**Computed distance to the site's neighbours, maximum gap near the Fermi level and change in volume per atom of selected point defects in crystals that contain sulfur**

The distance to the site's neighbours, maximum gap near the Fermi level and change in volume per atom given here for 10 point defects in crystals that contain sulfur are calculated values (WC, SIESTA).

| crystal | crystal structure | defect | mean distance to neighbours (Å) | max. gap near the Fermi level (eV) | change in volume (%) |
|---|---|---|---|---|---|
| LiLaSO | P4/nmm | 25% Hf | 2.0663 | 2.44 | -5.53 |
| ZnCd4Se2S3 | R3m | 25% Al | 2.4044 | 0.34 | -2.35 |
| ZnHgS2 | P6_3mc | Ga-doped, cell of 32 atoms | 2.3610 | 0.32 | -0.35 |
| CaHgSO | P6_3mc | In-doped, +1.6% biaxial strain in the (0001) plane, cell of 32 atoms | 2.2535 | 0.36 | 0.31 |
| NaH3SO5 | Cc | 10% N | 1.0592 | 3.34 | 1.19 |
| Zn4CdS5 | I-4m2 | 25% Li | 2.4445 | 2.11 | 1.28 |
| Zn4SeS3 | Pm | 6.25% Ga | 2.5096 | 1.46 | 1.55 |
| Cd5Te4S | R3m | I-doped, cell of 30 atoms | 3.0305 | 0.30 | 1.81 |
| PtS | P4_2/mmc | Bi-doped, cell of 32 atoms | 2.6907 | 0.23 | 3.31 |
| ZnCu2GeS4 | I-42m | 12.5% Cl | 2.5203 | 0.22 | 3.51 |

With some exceptions, the crystals with a larger distance to the site's neighbours are also those with a larger change in volume per atom. An exception is ZnCd4Se2S3 with 25% Al: its distance to the site's neighbours is larger than that of NaH3SO5 with 10% N (2.4044 Å against 1.0592 Å), yet its change in volume per atom is smaller (-2.35 % against 1.19 %). The 3 crystals that contain oxygen have a mean change in volume per atom of -1.34 %, compared with 1.25 % for the others. With distance to the site's neighbours values of 2.4044 Å and 2.4445 Å, ZnCd4Se2S3 with 25% Al and Zn4CdS5 with 25% Li are nearly identical in this respect, yet their change in volume per atom values, -2.35 % and 1.28 %, differ clearly. ZnCu2GeS4 with 12.5% Cl has the largest change in volume per atom of all entries, 3.51 %, while LiLaSO with 25% Hf has the smallest change in volume per atom, -5.53 %.